# Calculated Debye temperature and lattice parameter c for crystals with the wurtzite structure

We calculated Debye temperature and lattice parameter c for 10 crystals with the wurtzite structure. The method was WC, and the program was SIESTA.

```
crystal,elastic Debye temperature (K),c (Å)
MgTe,176.3,7.41
ZnS,348.0,6.25
InSb,190.6,7.60
CdS,214.1,6.68
ZnO,363.6,5.22
MgS,334.3,6.44
SiC,1141.4,5.07
GaSb,249.7,7.14
AlSb,281.3,7.18
InP,291.4,6.86
```

As a tendency, a larger lattice parameter c goes with a lower Debye temperature. One exception involves AlSb and CdS. Of the two, AlSb has the larger lattice parameter c, 7.18 Å to 6.68 Å. Its Debye temperature, at 281.3 K, is higher than the 214.1 K of CdS. SiC has the highest Debye temperature in the table, at 1141.4 K. MgTe has the lowest, at 176.3 K.